This table gives calculated values of the band gaps for 10 crystals of space group P2/m that contain oxygen. The calculations used r2SCAN and were carried out in VASP 6.6.1. Structural relaxation preceded these calculations and was performed with PBE. The mean atomic mass requires no calculation of the crystal, since it is fixed by the chemical formula.

```
crystal    mean atomic mass (u)  band gap (eV)
LiV2O4                       25            0.0
Cu4SiSnO8                    38            0.0
HfTi2GeO8                    40            2.1
TaVO5                        45            1.1
TaNb2VO8                     45            0.0
GeSn3O8                      46            1.2
LuScO3                       54            4.2
TaSbO5                       55            1.0
Ta3NbO8                      64            0.0
RhIr3O8                      67            0.0
```

The mean atomic mass does not follow the band gap in any recognizable way across the crystals listed. Whether each of these crystals can be made is not settled by calculations of this type, and some have so far been described only on paper.